**Results: electron affinity, minimum direct gap and ionisation energy of films that contain aluminium**

Calculated values of electron affinity, minimum direct gap and ionisation energy are given for 10 films that contain aluminium. All calculations were carried out in VASP at the r2SCAN+rVV10 level. These calculations start from structures relaxed with a different method, r2SCAN.

\begin{tabular}{lrrrrr}
\hline
crystal & crystal structure & film & electron affinity (eV) & minimum direct gap (eV) & ionisation energy (eV) \\
\hline
Al2GaN3(11-20) & P-3m1 & 8.7 Å & 4.0 & 0.860 & 4.9 \\
Al2CO(11-20) & P-6m2 & 5.2 Å & 2.9 & 2.853 & 5.0 \\
ScAl3N4(11-20) & P3m1 & 8.0 Å & 2.2 & 2.891 & 5.1 \\
Al2InSbAs2(100) & Imm2 & 10.5 Å & 4.3 & 1.193 & 5.1 \\
AlGa2As3(11-20) & P3m1 & 10.0 Å & 4.3 & 1.463 & 5.3 \\
AlInAsP(100) & Pmn2\_1 & 8.2 Å & 4.0 & 1.739 & 5.7 \\
GaAlAs2(11-20) & R3m & 4.0 Å & 3.7 & 2.256 & 5.7 \\
AlN(110) & zinc blende & 6.2 Å & 3.0 & 3.201 & 5.9 \\
ScAl2GaO6(10-10) & P-3m1 & 10.9 Å & 3.3 & 2.988 & 6.3 \\
Al2O3(100) & C2/m & 22.9 Å & 1.9 & 5.442 & 7.1 \\
\hline
\end{tabular}

The electron affinities roughly run against the minimum direct gaps, with the smaller electron affinities found mostly among the crystals of larger minimum direct gap. Compare AlGa2As3(11-20) and Al2GaN3(11-20): the minimum direct gap is larger for AlGa2As3(11-20) (1.463 eV against 0.860 eV), whereas the electron affinity of AlGa2As3(11-20) is larger (4.3 eV against 4.0 eV). This does not follow the tendency. The minimum direct gaps range from 0.860 eV for Al2GaN3(11-20) to 5.442 eV for Al2O3(100). The 3 crystals that contain oxygen have a mean minimum direct gap of 3.761 eV, against 1.943 eV for the rest.